**Table of volume per atom, density and formation energy for crystals that contain strontium**

I ran MACE-MPA-0 calculations in MACE for 14 crystals that contain strontium. The table gives their volume per atom, density and formation energy. Mean atomic mass needs no calculation here. The formula alone gives it.

```
crystal     structure  mean atomic mass (u)  volume per atom (Å³)  density (g/cm³)  formation energy (eV/atom)
Ba3SrTa2O9      P-3m1                 67.03                 16.10            6.912                       -3.13
BaSrHf6O12        R3m                 74.39                 13.48            9.161                       -2.98
Sr2LaZrO6       Fm-3m                 50.14                 17.10            4.867                       -2.95
SrNb6O16         Amm2                 39.18                 13.49            4.821                       -2.79
SrHfNbPbO6      F-43m                 66.22                 14.12            7.785                       -2.79
Sr3HfRuO7        I4mm                 54.53                 14.28            6.343                       -2.75
Sr2NbPbO6        P4mm                 57.13                 16.19            5.859                       -2.43
BaSrSb2O6          Cm                 56.45                 15.42            6.080                       -2.17
CsSrI2Cl       P4/mmm                101.96                 48.22            3.511                       -2.00
Sr2RuBiO6       Fm-3m                 58.13                 15.18            6.359                       -1.89
BaSrPI            R3m                 95.71                 37.64            4.223                       -1.49
SrPd2Ge2       I4/mmm                 89.14                 20.37            7.267                       -0.72
SrLiSn       P6_3/mmc                 71.09                 28.96            4.077                       -0.53
SrSi2Pb2        P-3m1                111.64                 28.74            6.451                        0.06
```

For formation energy, SrSi2Pb2 is at the top with 0.06 eV/atom. Ba3SrTa2O9 is at the bottom with -3.13 eV/atom. Crystals with a higher formation energy mostly have a larger volume per atom as well. It is a tendency, not a strict rule. Against this, Sr2RuBiO6 has a higher formation energy than Sr2LaZrO6 (-1.89 eV/atom against -2.95 eV/atom). Its volume per atom, 15.18 Å³, is smaller than that of Sr2LaZrO6, 17.10 Å³. The mean formation energy is -2.65 eV/atom for the 9 crystals that contain oxygen. It is -0.94 eV/atom for all others.